# Data set on crystals of space group Pmc2_1 that contain silicon, with volume per atom and lattice parameter c

For 6 crystals of space group Pmc2_1 that contain silicon, volume per atom and lattice parameter c were calculated with LDA in VASP and are given in the table.

| crystal | volume per atom (Å³) | c (Å) |
|---|---|---|
| CoPdSi2 | 12.67 | 5.303 |
| VPt2Si3 | 13.92 | 5.376 |
| Pt2MoSi3 | 14.39 | 5.448 |
| TaPt2Si3 | 14.90 | 5.455 |
| NbPt2Si3 | 14.91 | 5.458 |
| ZrPt2Si3 | 15.80 | 5.463 |

Sorted by volume per atom, the crystals stood in exactly the same order as sorted by lattice parameter c, without exception. In volume per atom, the table spanned 12.67 Å³ (CoPdSi2) to 15.80 Å³ (ZrPt2Si3). With one element moving down its group, as in VPt2Si3 13.92 Å³, NbPt2Si3 14.91 Å³, TaPt2Si3 14.90 Å³, the volume per atom showed no steady trend. The densities here are probably slightly too high, since LDA usually gives volumes slightly smaller than measured.